## Point defects in crystals that contain oxygen: maximum shift of a host atom, defect formation energy and outward shift of the neighbours

This table covers 9 point defects in crystals that contain oxygen and gives maximum shift of a host atom, defect formation energy and outward shift of the neighbours for each. The values come from PBEsol calculations run in the unnamed plane-wave code.

```
crystal      crystal structure                                                    defect  max. shift of a host atom (Å)  defect formation energy (eV)  mean outward shift of neighbours (Å)
Al2CoO4                 spinel                       Al-on-Co antisite, cell of 56 atoms                            0.1                          -4.1                                 -0.13
InCu7O4                   C2/m         In-on-Cu antisite (site 2 of 4), cell of 36 atoms                            1.6                          -0.2                                  0.72
K3NbO8                   I-42m                 O vacancy (3-fold site), cell of 23 atoms                            0.8                           0.0                                 -0.76
InGaZnO4                  Imma                       In-on-Ga antisite, cell of 28 atoms                            0.2                           1.0                                  0.13
Ba2LaNbO6                 C2/m                       Nb-on-La antisite, cell of 40 atoms                            0.5                           2.8                                 -0.28
Sr2NbRuO6                 I4/m                 O vacancy (4-fold site), cell of 29 atoms                            0.2                           4.8                                 -0.08
Li2V2MnFeO8               C2/m  O vacancy (next to 1 Li, 1 Mn and 1 V), cell of 41 atoms                            0.1                           5.2                                  0.05
BaSr2Ti3O9               P-3m1                 O vacancy (site 2 of 2), cell of 29 atoms                            0.2                           5.2                                  0.17
Mg5Cd2O7                  C2/m                 O vacancy (site 3 of 4), cell of 41 atoms                            0.7                           5.3                                 -0.01
```

Across these rows, maximum shift of a host atom and defect formation energy vary without a clear pattern. All defects here carry no charge. Energies refer to atoms exchanged with the pure elements.